The table below lists the volume per atom and density of 20 crystals of space group Cmmm, all calculated with r2SCAN+SOC in the unnamed code.

```
crystal,volume per atom (Å³),density (g/cm³)
ZrTi3N4,10.166,5.9
Sc3GaN4,10.931,4.9
W4C3,11.226,16.3
Sc3InN4,11.697,5.4
Hf4CN3,11.794,13.5
Zr4CN3,12.316,7.1
V5Ir,13.234,9.3
V5Al,13.573,5.7
V5Sn,14.442,7.2
TaRu,15.721,14.9
NbRu,15.777,10.2
NbW,16.773,13.7
TiTa,17.514,10.8
ZrHf2N,17.617,10.9
Li7Pb2,18.368,4.7
AlWS4,19.039,4.9
HfTa,19.776,15.1
ZrTa,20.082,11.3
AlWSe4,22.467,6.5
ThNa,33.579,6.3
```

The highest density in the table belongs to W4C3 (16.3 g/cm³), and the lowest to Li7Pb2 (4.7 g/cm³). In this table there is no clear relation between density and volume per atom. The density follows from the mean atomic mass (in u) divided by the volume per atom (in Å³), times 1.6605 to convert to g/cm³. TiTa 10.8 g/cm³, ZrTa 11.3 g/cm³, HfTa 15.1 g/cm³: here one element moves down its group whilst the others stay fixed, and each step brings a rise in density. Splitting the table, the 4 crystals that contain tantalum average 13.0 g/cm³ in density, and the rest average 8.3 g/cm³.